What follows is a table of 7 crystals of space group P4/mmm, each given with its volume per atom and elastic constant C12. None of these figures was measured: they come from calculations with PBEsol, carried out in GPAW 26.7.0.

| crystal | volume per atom (Å³) | C12 (GPa) |
|---|---|---|
| CaPbBi2 | 29.50 | 41 |
| CoNi | 10.46 | 96 |
| Al2PtW | 14.53 | 86 |
| Ba2SbF | 33.77 | 30 |
| TaPbNO2 | 13.25 | 112 |
| NbCo2Rh | 12.54 | 208 |
| NiIr | 12.28 | 201 |

Broadly speaking, volume per atom and elastic constant C12 move in opposite directions in this table. The trend fails for NbCo2Rh against CoNi: NbCo2Rh leads in volume per atom (12.54 Å³ against 10.46 Å³), but its elastic constant C12 is higher (208 GPa against 96 GPa). The spread in volume per atom is bounded by CoNi, at 10.46 Å³, and Ba2SbF, at 33.77 Å³.